This table brings together 10 crystals that contain tellurium and reports their elastic constant C33, longitudinal speed of sound, elastic constant C13 and volume per atom, which we compute with r2SCAN+rVV10 in VASP.

<table>
<tr><th>crystal</th><th>structure</th><th>C33 (GPa)</th><th>longitudinal speed of sound (km/s)</th><th>C13 (GPa)</th><th>volume per atom (Å³)</th></tr>
<tr><td>MgSnTe2</td><td>P4/mmm</td><td>121.8</td><td>3.97</td><td>12</td><td>29.1</td></tr>
<tr><td>HgTe</td><td>wurtzite</td><td>73.8</td><td>2.76</td><td>28</td><td>35.0</td></tr>
<tr><td>Tl2Te5</td><td>I4/m</td><td>49.5</td><td>2.37</td><td>10</td><td>35.1</td></tr>
<tr><td>HgCdTe2</td><td>P4/mmm</td><td>96.7</td><td>3.22</td><td>36</td><td>27.8</td></tr>
<tr><td>MgCdHgTe3</td><td>P3m1</td><td>65.3</td><td>3.19</td><td>28</td><td>34.4</td></tr>
<tr><td>CdTe</td><td>wurtzite</td><td>71.8</td><td>3.23</td><td>29</td><td>34.7</td></tr>
<tr><td>HgPbTe2</td><td>P4/mmm</td><td>92.4</td><td>2.83</td><td>26</td><td>31.1</td></tr>
<tr><td>ScTe</td><td>NiAs type</td><td>117.0</td><td>4.64</td><td>61</td><td>25.5</td></tr>
<tr><td>Ge3Te2Se</td><td>P3m1</td><td>38.2</td><td>3.53</td><td>22</td><td>25.6</td></tr>
<tr><td>PtTeSe</td><td>P3m1</td><td>44.2</td><td>3.25</td><td>36</td><td>22.7</td></tr>
</table>

As a rule, the crystals with the larger volume per atom show the lower longitudinal speed of sound. Compare MgSnTe2 with PtTeSe: the volume per atom of MgSnTe2, 29.1 Å³, exceeds that of PtTeSe, 22.7 Å³, yet the longitudinal speed of sound of MgSnTe2, 3.97 km/s, is higher than the 3.25 km/s of PtTeSe. At the top of the range in longitudinal speed of sound stands ScTe with 4.64 km/s. At the bottom stands Tl2Te5 with 2.37 km/s.